**Calculated density of states near the Fermi level, surface energy and band gap for films that contain tellurium**

For 13 films that contain tellurium, the density of states near the Fermi level, surface energy and band gap were calculated with PBE in VASP 6.6.1 and collected in the table below.

```
crystal         crystal structure    film  DOS within 0.2 eV of the Fermi level (states/eV per atom)  surface energy (J/m²)  band gap (eV)
ZrTe(100)                    Pnma  14.8 Å                                                        0.8                    1.3          0.000
Hf5Te4(001)                  I4/m   7.6 Å                                                        0.9                    1.2          0.000
TaNbTeC(100)                 Imm2   4.8 Å                                                        0.8                    1.1          0.000
LaScTe(100)                P4/nmm   4.4 Å                                                        1.7                    0.9          0.000
PtTe(11-20)                  R-3m   4.0 Å                                                        0.7                    0.7          0.000
Ni3Te2(010)                P2_1/m   3.8 Å                                                        0.9                    0.7          0.000
IrTe2(10-10)            CdI2 type  13.6 Å                                                        0.6                    0.7          0.000
NiPdTe4(010)                 C2/m   8.0 Å                                                        0.6                    0.5          0.000
NiCuTe2(10-10)              P-3m1   3.6 Å                                                        0.7                    0.4          0.000
CoTe2(010)                   Pnnm  12.6 Å                                                        0.5                    0.3          0.000
In2Te3(11-20)                R-3m   6.4 Å                                                        0.4                    0.3          0.000
InTe(001)               rock salt   9.4 Å                                                        0.4                    0.2          0.000
TiSnTe4(110)                 Imma   5.7 Å                                                        0.4                    0.1          0.000
```

No crystal in the table exceeded ZrTe(100) in surface energy, which came to 1.3 J/m², and none fell below TiSnTe4(110), at 0.1 J/m². Crystals with a higher density of states near the Fermi level tended to have a higher surface energy as well. The tendency did not hold for LaScTe(100) and ZrTe(100). With a higher density of states near the Fermi level (1.7 states/eV per atom against 0.8 states/eV per atom), LaScTe(100) nevertheless had the lower surface energy of the two (0.9 J/m² against 1.3 J/m²).